**Calculated effective electron mass, effective hole mass and band gap of crystals of three elements**

Each row of the table belongs to one of 6 crystals of three elements and gives effective electron mass, effective hole mass and band gap, calculated with rSCAN in GPAW. All structures come from an earlier relaxation with PBE, a different method.

```
crystal              electron mass (mₑ)  hole mass (mₑ)  band gap (eV)
Zn2In2O5 (P6_3/mmc)                0.17           2.399            1.1
Ag2SnCl6 (P4/mnc)                  0.47           2.513            1.6
GeSnO4 (Pmmm)                      0.19           1.640            1.0
AlGaO3 (R-3)                       0.33           1.628            4.4
HfGeO4 (Pmmm)                      0.27           2.046            1.5
Al4As3P (P-43m)                    0.31           0.277            1.7
```

The band gap and the effective electron mass tend to rise together: a crystal whose band gap is larger usually has a larger effective electron mass. Against the trend, the effective electron mass of Zn2In2O5 (0.17 mₑ) is smaller than that of GeSnO4 (0.19 mₑ), even though the band gap of Zn2In2O5 is larger, 1.1 eV against 1.0 eV. At the top of the range, AlGaO3 reaches a band gap of 4.4 eV. At the bottom stands GeSnO4 with 1.0 eV.